Point defects in crystals that contain antimony: substitution energy, change in volume per atom and distance to the site's neighbours

In this exercise we work with 9 point defects in crystals that contain antimony, whose substitution energy, change in volume per atom and distance to the site's neighbours were computed at the PBE level in the unnamed plane-wave code.

```
crystal,crystal structure,defect,substitution energy (eV),change in volume (%),mean distance to neighbours (Å)
LaZnSbS,P4/nmm,"Zr-doped, cell of 32 atoms",1.9,-1.167,2.50
Mg6BiSbAs2,Fmm2,"Si-doped, cell of 50 atoms",1.7,-0.205,2.65
Ti4Co4SbAs3,P-43m,"Sc-doped, cell of 24 atoms",0.4,1.426,2.56
Ga2SbAs,P-4m2,"In-doped, cell of 32 atoms",0.2,1.344,2.74
BaSb2O6,P-31m,"Sr-doped, cell of 54 atoms",0.1,-1.200,2.66
Tl6BiSb5,P-4m2,"Ti-doped, cell of 24 atoms",0.1,-1.536,2.71
In2SbAs,P-4m2,"Te-doped, cell of 32 atoms",0.0,2.288,2.99
GaIn2Sb2As,Cm,"Al-doped, cell of 36 atoms",-0.1,-0.019,2.65
La5Sb3,P6_3/mcm,"As-doped, cell of 32 atoms",-0.1,-1.018,3.47
```

The distance to the site's neighbours ranges from 2.50 Å for Zr-doped LaZnSbS up to 3.47 Å for As-doped La5Sb3. Substitution energy and distance to the site's neighbours tend to move in opposite directions here, a higher substitution energy mostly coming with a smaller distance to the site's neighbours. Against the tendency, In-doped Ga2SbAs combines a higher substitution energy than Al-doped GaIn2Sb2As (0.2 eV against -0.1 eV) with a distance to the site's neighbours that is larger (2.74 Å against 2.65 Å).

Defect energies are given for neutral defects, with atoms exchanged with the pure elements.